Table of band gaps for 16 crystals that contain potassium. The calculations were done in GPAW with PBE. The crystal structures were relaxed beforehand with LDA. Mean atomic mass comes straight from the formula, not from the calculations.

| crystal | structure | band gap (eV) | mean atomic mass (u) |
|---|---|---|---|
| KYAl8 | C2/m | 0.00 | 34.39 |
| RbKRe4As4 | C2/m | 0.00 | 116.91 |
| K2TaNbS6 | P4/mmm | 0.00 | 54.44 |
| KNaGa3 | I4/mmm | 0.00 | 54.25 |
| K3NaGa6 | I4mm | 0.48 | 55.86 |
| K5AuAsP | P6_3mc | 0.69 | 62.29 |
| KNa5S6 | Amm2 | 0.80 | 28.87 |
| K2Sn2O3 | R-3m | 0.87 | 51.94 |
| RbKSn2O3 | R-3m | 0.91 | 58.57 |
| K2Zn3TeN2 | P6/mmm | 0.96 | 53.74 |
| K2TaNbO6 | P4/mmm | 1.67 | 44.80 |
| KLaTi2O6 | P4/mmm | 1.97 | 36.97 |
| KLaHf2O6 | Pmm2 | 3.62 | 63.10 |
| KScO2 | R-3m | 3.72 | 29.01 |
| KLaO2 | R-3m | 3.77 | 52.50 |
| CsKCl2 | P4/mmm | 5.02 | 60.73 |

A close match in mean atomic mass doesn't mean a close band gap. Compare K5AuAsP (62.29 u, 0.69 eV) with KLaHf2O6 (63.10 u, 3.62 eV). We see no clear connection between mean atomic mass and band gap for these crystals. On average, the band gap is 3.12 eV for the 3 crystals that contain lanthanum and 1.16 eV for the others.

Calculated band gaps with PBE are, as a rule, smaller than what is measured.